The table below collects the minimum direct gaps for 10 crystals of three elements, computed with PBE in CP2K. Before any of these calculations, the crystal structures had been relaxed with r2SCAN, which is another method. Keep in mind that the mean atomic mass is not an output of the calculations, because the formula fixes it.

\begin{tabular}{lrr}
\hline
crystal & minimum direct gap (eV) & mean atomic mass (u) \\
\hline
Al2SiO5 (P-1) & 5.82 & 20.3 \\
YAlO3 (P6\_3/mmc) & 4.08 & 32.8 \\
HfSiO4 (P-42\_1m) & 3.25 & 45.1 \\
NaHO (P2\_1/m) & 3.08 & 13.3 \\
NbGaO4 (P2\_1/c) & 2.34 & 37.8 \\
SrTiO3 (Imma) & 1.90 & 36.7 \\
Hf3TiO8 (Cmmm) & 1.77 & 59.3 \\
ScAuSn (half-Heusler) & 1.39 & 120.2 \\
CaMg2Sb2 (P-3m1) & 1.35 & 66.4 \\
BiFeO3 (R3c) & 1.15 & 62.6 \\
\hline
\end{tabular}

Of all the crystals here, Al2SiO5 gives the largest minimum direct gap, 5.82 eV, and BiFeO3 the smallest minimum direct gap, 1.15 eV. Most of the time, the crystal with the larger minimum direct gap is the one with the lower mean atomic mass. Take YAlO3 and NaHO, though. The minimum direct gap of YAlO3 is larger, 4.08 eV to 3.08 eV, but its mean atomic mass, at 32.8 u, is higher than the 13.3 u of NaHO.